Calculated with PET-OMAD-S in UPET 0.3.1, the Young's modulus, volume per atom and transverse speed of sound of 9 crystals of the Cu3Au type are collected in the table below.

```
crystal,Young's modulus (GPa),volume per atom (Å³),transverse speed of sound (km/s)
Rh3Ru,462.27,13.44,3.8
Ir3Ru,639.25,13.86,3.6
TiIr3,453.87,14.06,3.1
Al3Cu,89.42,14.71,2.9
TiAl3,146.98,15.39,4.1
Li3Ag,28.31,16.35,1.8
CaAg3,22.90,19.64,1.0
ScIn3,69.76,21.99,1.9
AlPb3,23.41,27.60,0.9
```

Where the Young's modulus is higher, the volume per atom tends to be smaller. Ir3Ru and Rh3Ru go against this tendency. The Young's modulus of Ir3Ru is higher (639.25 GPa against 462.27 GPa), but its volume per atom is larger (13.86 Å³ against 13.44 Å³). Of all entries, AlPb3 has the largest volume per atom, at 27.60 Å³, and Rh3Ru the smallest, at 13.44 Å³.